Crystals of four elements, with calculated maximum zone-centre phonon frequency without LO shift, minimum optical phonon frequency and formation energy

MACE was used to calculate the maximum zone-centre phonon frequency without LO shift, minimum optical phonon frequency and formation energy of 15 crystals of four elements with MACE-MPA-0, and the results were entered in the table.

| crystal | max. phonon at Γ, no LO shift (cm⁻¹) | min. optical phonon at Γ (cm⁻¹) | formation energy (eV/atom) |
|---|---|---|---|
| MgHgGe2As4 (I-4) | 280 | 24 | -0.1058 |
| Mg2Ge2Sb3P (C2) | 338 | 50 | -0.1096 |
| YTlGe2N4 (I-4) | 692 | 77 | -0.2678 |
| Co2PdIrSi4 (Pm) | 384 | 97 | -0.5747 |
| La2SnPbSe6 (I4/m) | 196 | -96 | -0.9423 |
| Ca2RuBiO6 (Fm-3m) | 676 | -248 | -1.7543 |
| HfCuPbO4 (I4mm) | 649 | 47 | -1.9947 |
| ZrHfCd2O6 (P4/mmm) | 767 | -192 | -2.3251 |
| La2YCu3O6 (C2/m) | 634 | 52 | -2.4832 |
| Rb2TaNbO6 (Fm-3m) | 824 | -200 | -2.6088 |
| Hf3SnPb2O9 (P4/mmm) | 746 | -138 | -2.6701 |
| NaZr2BiO6 (Amm2) | 763 | -59 | -2.6830 |
| Zr2HfSnO8 (P-4m2) | 640 | -82 | -3.0763 |
| YScAl2O6 (P2_1/c) | 792 | -139 | -3.2334 |
| YScTa2O8 (C2) | 784 | 97 | -3.3507 |

A higher formation energy mostly went together with a lower maximum zone-centre phonon frequency without LO shift. An exception was ZrHfCd2O6: its formation energy of -2.3251 eV/atom was higher than the -3.0763 eV/atom of Zr2HfSnO8, yet its maximum zone-centre phonon frequency without LO shift, 767 cm⁻¹, was higher than that of Zr2HfSnO8, 640 cm⁻¹. Divided into the 10 crystals that contain oxygen and the remaining ones, the table gave mean values of formation energy of -2.6180 eV/atom and -0.4000 eV/atom.

The phonon frequencies in the table were recorded with imaginary values shown as negative ones. Any such value indicated that the structure was unstable in this form. These calculations gave no evidence on whether all the crystals can be made, and some are known only on paper.